Using SevenNet with SevenNet-l3i5, I calculated the shear modulus, Poisson's ratio, formation energy and mean nearest-neighbour distance of 13 crystals that contain tantalum, and these are the values.

| crystal | structure | shear modulus (GPa) | Poisson's ratio | formation energy (eV/atom) | mean nearest-neighbour distance (Å) |
|---|---|---|---|---|---|
| RbK3Ta4O12 | C2 | 27 | 0.323 | -2.6472 | 2.084 |
| LaTaTe2O2 | R-3m | 29 | 0.381 | -1.4882 | 2.635 |
| La2TaNbO8 | C2 | 46 | 0.317 | -3.1772 | 1.999 |
| CaTaO3 | cubic perovskite | 52 | 0.378 | -2.7625 | 2.179 |
| TaWMo2As4 | Pmm2 | 53 | 0.321 | -0.2305 | 2.561 |
| TiTaW2Si4 | Pmm2 | 53 | 0.350 | -0.2945 | 2.586 |
| TaNb5Fe7 | R3m | 64 | 0.349 | -0.1822 | 2.576 |
| Sr2ScTaO6 | Amm2 | 67 | 0.281 | -3.1396 | 2.128 |
| CsLiTa2O6 | P4/mmm | 97 | 0.275 | -2.4561 | 2.187 |
| TaVC2 | P4/mmm | 152 | 0.294 | -0.4940 | 2.178 |
| Ta3VC4 | Cmmm | 158 | 0.286 | -0.5718 | 2.193 |
| TiTaV2C4 | P2/m | 162 | 0.266 | -0.6300 | 2.123 |
| TaNb2C3 | I4/mmm | 163 | 0.274 | -0.5638 | 2.241 |

Broadly, the Poisson's ratio falls as the shear modulus rises across the table, though not in every case. An exception to this tendency: CaTaO3 has a shear modulus of 52 GPa, above the 27 GPa of RbK3Ta4O12, but its Poisson's ratio (0.378) is higher than that of RbK3Ta4O12 (0.323). TaNb5Fe7 likewise does not follow the tendency when compared with La2TaNbO8. Its shear modulus is higher (64 GPa versus 46 GPa), but its Poisson's ratio is higher (0.349 versus 0.317). The mean Poisson's ratio is 0.280 for the 4 crystals that contain carbon and 0.331 for the remaining ones.